The chgnet package calculations with CHGNet 0.3.0 provided the shear modulus, Poisson's ratio, transverse speed of sound and lattice parameter a of the 13 crystals with the rock-salt structure in the table.

| crystal | shear modulus (GPa) | Poisson's ratio | transverse speed of sound (km/s) | a (Å) |
|---|---|---|---|---|
| YAs | 14 | 0.40 | 1.621 | 5.8288 |
| ScP | 24 | 0.35 | 2.692 | 5.3353 |
| SiGe | 22 | 0.40 | 2.152 | 5.1928 |
| LaP | 16 | 0.40 | 1.756 | 6.0108 |
| AlN | 136 | 0.24 | 5.789 | 4.0650 |
| YBi | 13 | 0.38 | 1.286 | 6.3484 |
| GeC | 92 | 0.35 | 3.666 | 4.3513 |
| YP | 24 | 0.37 | 2.362 | 5.6770 |
| YSb | 11 | 0.40 | 1.370 | 6.2156 |
| ZnO | 41 | 0.38 | 2.494 | 4.3308 |
| LaN | 36 | 0.39 | 2.281 | 5.2965 |
| HfN | 45 | 0.41 | 1.810 | 4.5324 |
| MgSe | 11 | 0.41 | 1.638 | 5.4981 |

A larger lattice parameter a tends to accompany a lower shear modulus, though not in every case. LaP departs from this tendency: its lattice parameter a is larger than that of MgSe (6.0108 Å against 5.4981 Å), yet its shear modulus is higher (16 GPa against 11 GPa).